### Sodium-doped crystals: maximum gap near the Fermi level, change in volume per atom and distance to the site's neighbours

The table lists the maximum gap near the Fermi level, change in volume per atom and distance to the site's neighbours of 7 sodium-doped crystals, calculated with LDA in VASP.

```
crystal     crystal structure                                                             defect  max. gap near the Fermi level (eV)  change in volume (%)  mean distance to neighbours (Å)
KLaTi2O6               P4/mmm                                         Na-doped, cell of 40 atoms                               1.848                 -0.49                            2.782
MgO                 rock salt                                         Na-doped, cell of 32 atoms                               5.040                  1.45                            2.189
BaTiO3                   Amm2  Na-doped, +1% biaxial strain in the (001) plane, cell of 30 atoms                               1.870                 -1.01                            2.818
LiAlO2                   R-3m                                         Na-doped, cell of 64 atoms                               6.653                  1.48                            2.144
AgAuF4                 I4/mcm                                         Na-doped, cell of 24 atoms                               0.872                 -1.09                            2.377
Mg6ZnCdSe8               Cmmm                                         Na-doped, cell of 32 atoms                               0.770                  0.73                            2.811
CaMg3O8                   R-3                                         Na-doped, cell of 48 atoms                               3.336                  0.78                            2.210
```

Where the change in volume per atom is larger, the distance to the site's neighbours is usually smaller. Na-doped Mg6ZnCdSe8 has a larger change in volume per atom than Na-doped AgAuF4 (0.73 % against -1.09 %). Its distance to the site's neighbours is nevertheless larger: 2.811 Å against 2.377 Å. Of all entries, Na-doped LiAlO2 shows the largest change in volume per atom (1.48 %) and Na-doped AgAuF4 the smallest change in volume per atom (-1.09 %).